We use UPET to calculate, with PET-OMat-S+D3(BJ), the mean nearest-neighbour distance and density of 12 crystals that contain gallium. The table collects the results.

```
crystal,structure,mean nearest-neighbour distance (Å),density (g/cm³)
GaSb,wurtzite,2.6530,5.5
AlGaIn2Se6,Cm,2.5006,5.0
Ga4SbAs3,P6_3mc,2.4870,5.3
Ga3AlAs4,I-42m,2.4562,4.9
Al4GaP5,R3m,2.3593,2.7
Al2GaP3,Imm2,2.3587,3.0
GaAlP2,P-4m2,2.3581,3.3
Ga2AgAuS4,P222_1,2.3381,5.6
Ga3InN4,Amm2,1.9776,6.3
Ga2O3,Pbcn,1.9544,6.4
ScGa3O6,Cm,1.8908,5.1
GaPO4,I-4,1.5962,3.1
```

In this table, the density and the mean nearest-neighbour distance show no clear relation. The 4 crystals that contain phosphorus have a mean density of 3.0 g/cm³, while the others average 5.5 g/cm³. Of all entries, Ga2O3 shows the highest density (6.4 g/cm³), while Al4GaP5 shows the lowest density (2.7 g/cm³).